Lattice parameter a and density in a set of crystals of space group I4/mcm that contain selenium

The values in the following table are lattice parameter a and density for 7 crystals of space group I4/mcm that contain selenium, all computed with PET-OMAD-S in UPET 0.3.1.

| crystal | a (Å) | density (g/cm³) |
|---|---|---|
| AlTlSe2 | 7.99 | 6.389 |
| KInSe2 | 8.01 | 4.684 |
| LiInSe2 | 7.38 | 5.110 |
| NaInSe2 | 7.63 | 4.987 |
| TlSe | 7.94 | 8.557 |
| GaInSe2 | 7.92 | 5.778 |
| ScInSe2 | 7.77 | 5.110 |

In this table I see no clear relation between lattice parameter a and density. When one element is replaced by the next one down its group, the lattice parameter a goes up every time: LiInSe2 7.38 Å, NaInSe2 7.63 Å, KInSe2 8.01 Å. Of all entries, KInSe2 shows the largest lattice parameter a (8.01 Å) and LiInSe2 the smallest (7.38 Å). With lattice parameters a of 7.99 Å and 8.01 Å, AlTlSe2 and KInSe2 are close in lattice parameter a, yet the density is 6.389 g/cm³ for AlTlSe2 and 4.684 g/cm³ for KInSe2.